Crystals of space group Cm: mean nearest-neighbour distance and formation energy

The mean nearest-neighbour distance and formation energy shown below were not measured but calculated, with SevenNet-l3i5+D3(BJ) in SevenNet 0.13.0, for 8 crystals of space group Cm. One column needs no calculation at all: the mean atomic mass comes straight from the formula of each crystal.

```
crystal     mean atomic mass (u)  mean nearest-neighbour distance (Å)  formation energy (eV/atom)
MgZn3O4                    35.56                                1.981                     -1.7675
MgZn3S4                    43.59                                2.343                     -1.0224
MgZn3Se4                   67.04                                2.467                     -0.7897
GaIn7Se8                   94.08                                2.622                     -0.4880
MgZn3Te4                   91.36                                2.661                     -0.4858
SnSeS                      76.58                                2.632                     -0.4487
Sn3Se4S2                   81.79                                2.651                     -0.4221
Ga3InSbAs3                 83.81                                2.504                     -0.2089
```

Of all the crystals listed, Ga3InSbAs3 has the highest formation energy (-0.2089 eV/atom) and MgZn3O4 the lowest (-1.7675 eV/atom). There is a clear trend between the formation energy and the mean nearest-neighbour distance. On the whole, the crystals with a higher formation energy also show a larger mean nearest-neighbour distance.

Not every pair follows the trend, however. Ga3InSbAs3 has a higher formation energy than MgZn3Te4, with -0.2089 eV/atom compared with -0.4858 eV/atom, but its mean nearest-neighbour distance of 2.504 Å is smaller than the 2.661 Å of MgZn3Te4. If we separate the crystals that contain zinc from the others, we find a mean formation energy of -1.0164 eV/atom for these 4 and -0.3919 eV/atom for the remaining ones.